In this example, VASP and rSCAN were used to calculate the minimum direct gap, density and volume per atom for 11 crystals of space group Cmmm, and the results are collected in the table below. Only the mean atomic mass is not calculated here. It is simply derived from the formula of each crystal.

```
crystal    minimum direct gap (eV)  density (g/cm³)  volume per atom (Å³)  mean atomic mass (u)
HfSnO4                         3.0             8.18                 12.22                 60.20
LiTa2AgO6                      1.9             8.06                 11.80                 57.27
KLiTa2O6                       2.8             6.77                 12.35                 50.39
NaLiTa2O6                      3.3             6.98                 11.60                 48.78
ScAlIn2N4                      1.6             6.57                 11.31                 44.70
VInO4                          0.9             5.66                 11.23                 38.29
ZrGeO4                         1.9             5.66                 11.13                 37.98
HfSi3O8                        4.0             6.09                  8.88                 32.56
TiGeO4                         1.6             5.14                  9.93                 30.75
SiGeO4                         3.9             5.33                  8.56                 27.45
Si3GeO8                        4.7             4.83                  8.16                 23.74
```

Among these crystals, HfSnO4 has the highest density (8.18 g/cm³). The lowest value, 4.83 g/cm³, is found for Si3GeO8. Next, compare mean atomic mass and density. In this table, a higher mean atomic mass usually goes along with a higher density. Looking closely, VInO4 and HfSi3O8 do not fit the pattern. The mean atomic mass is 38.29 u for VInO4 and 32.56 u for HfSi3O8, while the density is 5.66 g/cm³ for VInO4 and 6.09 g/cm³ for HfSi3O8, so the density of VInO4 is lower. Since density is mean atomic mass divided by volume per atom, heavier atoms can be outweighed by a larger volume. That is what happens for VInO4: its volume per atom is 11.23 Å³, against 8.88 Å³ for HfSi3O8, so it ends up less dense despite its heavier atoms. Of the crystals listed, 4 contain germanium. Their mean density is 5.24 g/cm³, while the others have a mean of 6.90 g/cm³.